Calculated formation energy, elastic constant C12 and volume per atom for crystals of four elements

The table below lists formation energy, elastic constant C12 and volume per atom for 8 crystals of four elements, calculated with SevenNet-l3i5 in SevenNet 0.13.0.

```
crystal     structure  formation energy (eV/atom)  C12 (GPa)  volume per atom (Å³)
CaRuSeO2       P4/mmm                     -1.1442      139.6                 16.28
Sr2ZrTiO6      P4/mmm                     -3.1459      117.4                 13.60
Sr3ZrTi2O9      P-3m1                     -3.1555      100.2                 13.07
Co2Ni2GeSn       P3m1                     -0.1241      169.7                 12.85
Al4Co2NiPt     P4/mmm                     -0.7437      153.3                 12.50
Zn4SiGeO8         I-4                     -1.7888      109.9                 12.20
CaZrTi2O6       Fm-3m                     -2.6946       95.6                 11.69
ZrTi2Nb3N6       P3m1                     -1.3268      191.8                 10.77
```

Of all entries, ZrTi2Nb3N6 shows the highest elastic constant C12 (191.8 GPa) and CaZrTi2O6 the lowest (95.6 GPa). On the whole, the elastic constant C12 rises with the formation energy: where the formation energy is higher, the elastic constant C12 is mostly higher too. Al4Co2NiPt and ZrTi2Nb3N6 go against this tendency. Al4Co2NiPt has the higher formation energy (-0.7437 eV/atom against -1.3268 eV/atom), yet its elastic constant C12 is lower (153.3 GPa against 191.8 GPa). The 5 crystals that contain oxygen have a mean elastic constant C12 of 112.5 GPa, the others one of 171.6 GPa.